# A table of density, minimum direct gap and formation energy for crystals that contain bismuth

Collected here are the density, minimum direct gap and formation energy of 7 crystals that contain bismuth, as obtained from PBE calculations in the unnamed code.

| crystal | structure | density (g/cm³) | minimum direct gap (eV) | formation energy (eV/atom) |
|---|---|---|---|---|
| K6BiSb | P-6m2 | 2.59 | 0.197 | −0.397 |
| BaLiBiTeO6 | F-43m | 7.32 | 1.585 | −1.575 |
| Cs4TaBiCl12 | R-3m | 3.32 | 1.211 | −1.669 |
| TaBi2PO8 | Cm | 8.32 | 3.163 | −1.819 |
| AlBiO3 | I4/mcm | 8.56 | 1.763 | −2.011 |
| AlBiO3 | R3m | 8.15 | 3.049 | −2.039 |
| BaNaHfBiO6 | F-43m | 7.28 | 1.278 | −2.178 |

In most cases, a crystal with a larger minimum direct gap also has a higher density. Compared with AlBiO3 (I4/mcm), TaBi2PO8 has the larger minimum direct gap (3.163 eV against 1.763 eV). Even so, its density is lower: 8.32 g/cm³ against 8.56 g/cm³. Among these crystals, the highest density belongs to AlBiO3 (I4/mcm) (8.56 g/cm³) and the lowest density to K6BiSb (2.59 g/cm³).

Calculations of this kind do not show whether all of these crystals can be made, and some of them exist only on paper.